Using r2SCAN in VASP, the change in volume per atom and distance to the site's neighbours were calculated for 15 tin-doped crystals, and these values make up the table below.

| crystal | crystal structure | defect | change in volume (%) | mean distance to neighbours (Å) |
|---|---|---|---|---|
| InAgSe2 | R-3m | Sn-doped, cell of 28 atoms | 0.123 | 2.7943 |
| BP | wurtzite | Sn-doped, cell of 36 atoms | 2.424 | 2.1903 |
| Co4Si3Ge | R3 | Sn-doped, cell of 32 atoms | 2.053 | 2.6321 |
| Si3As4 | P-43m | Sn-doped, cell of 28 atoms | 1.843 | 2.6057 |
| Al | fcc | Sn-doped, cell of 27 atoms | 2.569 | 2.9048 |
| LiInTe2 | I-42d | Sn-doped, cell of 32 atoms | 0.885 | 2.9299 |
| Ga2InP3 | P3m1 | Sn-doped, cell of 24 atoms | 3.067 | 2.5512 |
| Ga6Sb5As | Cm | Sn-doped, cell of 36 atoms | 2.023 | 2.8287 |
| NaBi2 | cubic Laves | Sn-doped, cell of 24 atoms | -0.572 | 3.2291 |
| Al5SbAs2P2 | R3m | Sn-doped, cell of 30 atoms | 1.936 | 2.6621 |
| CuAsN2 | I-42d | Sn-doped, cell of 32 atoms | 2.380 | 2.0427 |
| CsAl3 | I-4m2 | Sn-doped, cell of 24 atoms | 0.946 | 2.7650 |
| Al5As3P2 | R3m | Sn-doped, cell of 30 atoms | 1.919 | 2.6003 |
| Mg3Sb2 | P-3m1 | Sn-doped, cell of 30 atoms | -0.020 | 2.9132 |
| BPO4 | I-4 | Sn-doped, cell of 30 atoms | 6.103 | 1.9358 |

In most cases, the crystals with a larger distance to the site's neighbours are the ones whose change in volume per atom is smaller, so the two properties tend to change in opposite directions. An example that breaks the trend is Sn-doped Al, whose distance to the site's neighbours of 2.9048 Å is larger than the 2.6057 Å of Sn-doped Si3As4, but whose change in volume per atom of 2.569 % is larger than the 1.843 % of Sn-doped Si3As4. At 3.2291 Å, the distance to the site's neighbours of Sn-doped NaBi2 is the largest in the table, whereas Sn-doped BPO4 has the smallest distance to the site's neighbours, with 1.9358 Å. The mean distance to the site's neighbours of the other crystals is 2.7645 Å, while the 5 that contain phosphorus reach a mean of 2.3879 Å.